## Data brief on crystals that contain vanadium: maximum atomic spin moment and density of states near the Fermi level

For 13 crystals that contain vanadium, I give the maximum atomic spin moment and density of states near the Fermi level below. These are calculated values, obtained with PBE as implemented in SIESTA 5.4.2. All calculations start from structures relaxed with PBEsol.

| crystal | max. spin moment of an atom (μB) | DOS within 0.2 eV of the Fermi level (states/eV per atom) |
|---|---|---|
| VSnS4 (Cmmm) | 1.17 | 0.38 |
| VMnAg5 (Cm) | 4.12 | 0.75 |
| VFe2N3 (P3m1) | 0.61 | 0.66 |
| VFeC (P3m1) | 1.06 | 0.94 |
| LaVO3 (Imma) | 1.70 | 0.55 |
| YVO3 (Imma) | 1.74 | 0.53 |
| SrVO3 (cubic perovskite) | 0.00 | 0.31 |
| YVO3 (P6_3/mmc) | 1.67 | 0.33 |
| VGaGeC (P3m1) | 1.96 | 0.60 |
| VAlO3 (R-3) | 1.81 | 0.52 |
| TiVCN (P3m1) | 0.37 | 0.76 |
| V3Ni4Si (Pm) | 0.93 | 0.97 |
| Zr2VCN2 (I4mm) | 1.08 | 0.59 |

There is no evident trend connecting the density of states near the Fermi level with the maximum atomic spin moment in these data. Mean maximum atomic spin moment: 0.69 μB for the 3 crystals that contain nitrogen, 1.62 μB for all others.

The maximum atomic spin moment is largest for VMnAg5 and smallest for SrVO3, at 4.12 μB and 0.00 μB respectively. VMnAg5 and TiVCN have nearly the same density of states near the Fermi level (0.75 states/eV per atom and 0.76 states/eV per atom), but clearly different maximum atomic spin moments: 4.12 μB and 0.37 μB.